### Table of elastic constant C44 and formation energy for crystals of space group I4/mmm that contain nitrogen

The table lists 11 crystals of space group I4/mmm that contain nitrogen together with their elastic constant C44 and formation energy, as calculated with MACE-MPA-0 in MACE 0.3.16. The mean atomic mass needs no calculation, since the formula fixes it.

```
crystal   C44 (GPa)  mean atomic mass (u)  formation energy (eV/atom)
Sc3Al2N5        157                 25.89                     -1.5813
Ti3Mo2N5         56                 40.55                     -1.1681
YSc2InN4        126                 43.71                     -1.2820
TiNb2CN2         45                 45.62                     -1.0185
TiNb2N3          75                 45.95                     -1.2375
Zr2MoN3          67                 53.40                     -1.2541
Zr3RuN4          85                 53.85                     -1.2324
HfNb4N5          60                 62.01                     -1.1568
Zr3HfN4         100                 63.52                     -1.7631
Hf2W3N5          33                 97.85                     -0.7258
HfW2N3           42                 98.03                     -0.6593
```

As a rough rule here, the higher the formation energy, the lower the elastic constant C44. The trend does not hold for Zr3RuN4 compared with Zr2MoN3. With -1.2324 eV/atom against -1.2541 eV/atom, Zr3RuN4 has the higher formation energy, but its elastic constant C44 of 85 GPa is higher than that of Zr2MoN3, which is 67 GPa. At the top end of the elastic constant C44 column is Sc3Al2N5 (157 GPa), and at the bottom end is Hf2W3N5 (33 GPa).